Calculated volume per atom, formation energy and density of crystals of space group Cc

We begin with a table of 12 crystals of space group Cc and their volume per atom, formation energy and density. The values come from calculations with PET-MAD-S 1.6, carried out in UPET. Unlike the other columns, the mean atomic mass does not come from the calculations but from the formula of each crystal.

| crystal | volume per atom (Å³) | mean atomic mass (u) | formation energy (eV/atom) | density (g/cm³) |
|---|---|---|---|---|
| Si2GeN4 | 10.080 | 26.40 | -0.85 | 4.35 |
| GaAl3N4 | 10.659 | 25.84 | -1.41 | 4.03 |
| B3SbAs2 | 15.062 | 50.67 | 0.06 | 5.59 |
| Ga3P2N | 16.792 | 47.52 | -0.44 | 4.70 |
| AlAuS3 | 20.455 | 64.03 | -0.53 | 5.20 |
| Li2GeSeS2 | 21.407 | 38.27 | -1.00 | 2.97 |
| AlGaS3 | 21.898 | 38.58 | -1.06 | 2.93 |
| GaAlAs2 | 22.898 | 61.64 | -0.52 | 4.47 |
| Zn2CdSe3 | 24.591 | 80.01 | -0.83 | 5.40 |
| GaIn2AsP2 | 24.591 | 72.71 | -0.40 | 4.91 |
| Cu2HgSiTe3Se | 26.996 | 102.19 | -0.10 | 6.29 |
| In2Se3 | 29.459 | 93.31 | -0.69 | 5.26 |

Among the crystals in the table, Cu2HgSiTe3Se has the highest density (6.29 g/cm³), and AlGaS3 has the lowest density (2.93 g/cm³). Crystals with a higher mean atomic mass tend to have a higher density as well.

The tendency is not without exceptions. Compare GaIn2AsP2 with B3SbAs2: the mean atomic mass of GaIn2AsP2, 72.71 u, is higher than the 50.67 u of B3SbAs2, and yet the density of GaIn2AsP2, 4.91 g/cm³, is lower than that of B3SbAs2, 5.59 g/cm³. Why is GaIn2AsP2 the less dense crystal when its atoms are heavier? Density equals the mean atomic mass divided by the volume per atom, and in GaIn2AsP2 each atom has more room: 24.591 Å³ compared with 15.062 Å³ for B3SbAs2. That accounts for it. A further exception is AlGaS3 compared with Si2GeN4: its mean atomic mass is higher (38.58 u against 26.40 u), yet its density is lower (2.93 g/cm³ against 4.35 g/cm³). Density is the mean atomic mass divided by the volume per atom. The atoms of AlGaS3 are heavier than those of Si2GeN4, but they also take up more room, 21.898 Å³ against 10.080 Å³, and this is why AlGaS3 ends up less dense.